Below are the effective electron mass and minimum direct gap of 8 crystals that contain tantalum. They were calculated with SCAN. The program was VASP. The geometries come from an earlier relaxation with PBEsol, a separate method. The column for mean atomic mass needs no calculation. It is taken from the chemical formula.

| crystal | structure | electron mass (mₑ) | mean atomic mass (u) | minimum direct gap (eV) |
|---|---|---|---|---|
| TaSbN2O | Fmmm | 0.2 | 69.3 | 0.410 |
| Ba2ScTaO6 | Pmm2 | 0.5 | 59.7 | 1.622 |
| TaRuCN | R3m | 0.6 | 77.0 | 0.652 |
| Li2TaNbO6 | R-3 | 0.6 | 38.4 | 3.427 |
| Ba2TaAlO6 | Fm-3m | 0.9 | 57.9 | 4.030 |
| Ta2NbAsO10 | Cm | 1.0 | 49.3 | 2.760 |
| NaTa3O8 | Pmmn | 1.1 | 57.8 | 3.603 |
| Ta2NbPO10 | Cm | 1.1 | 46.1 | 2.782 |

Crystals with a larger effective electron mass mostly have a larger minimum direct gap as well. Ta2NbPO10 and Ba2TaAlO6 form an exception. Ta2NbPO10 has the larger effective electron mass of the two, with 1.1 mₑ against 0.9 mₑ. Its minimum direct gap, however, is smaller, with 2.782 eV against 4.030 eV. Ba2TaAlO6 has the largest minimum direct gap in the table, at 4.030 eV. TaSbN2O has the smallest, at 0.410 eV.